# Density of states near the Fermi level, mean nearest-neighbour distance and density computed for crystals of space group P-6m2 that contain bismuth

This table lists the density of states near the Fermi level, mean nearest-neighbour distance and density of 6 crystals of space group P-6m2 that contain bismuth, calculated with r2SCAN in the unnamed code. Mean atomic masses are included for reference. They follow from the formula of each crystal.

| crystal | DOS within 0.2 eV of the Fermi level (states/eV per atom) | mean nearest-neighbour distance (Å) | mean atomic mass (u) | density (g/cm³) |
|---|---|---|---|---|
| InBiS2 | 0.18 | 2.7413 | 97.0 | 5.587 |
| Ni3CuBi2 | 0.61 | 2.6380 | 109.6 | 11.458 |
| TlBiS2 | 0.23 | 2.8463 | 119.4 | 6.461 |
| Hf4BiAsP2 | 0.22 | 2.6412 | 132.5 | 11.024 |
| Eu3BiP | 0.55 | 2.9844 | 139.2 | 5.805 |
| K3Au3Bi2 | 0.31 | 3.0356 | 140.8 | 7.786 |

In general, a higher mean atomic mass is accompanied by a larger mean nearest-neighbour distance, with some exceptions. One case that departs from this is Ni3CuBi2, whose mean atomic mass of 109.6 u exceeds the 97.0 u of InBiS2, while its mean nearest-neighbour distance of 2.6380 Å is smaller than the 2.7413 Å of InBiS2. Values of the mean nearest-neighbour distance lie between 2.6380 Å, for Ni3CuBi2, and 3.0356 Å, for K3Au3Bi2.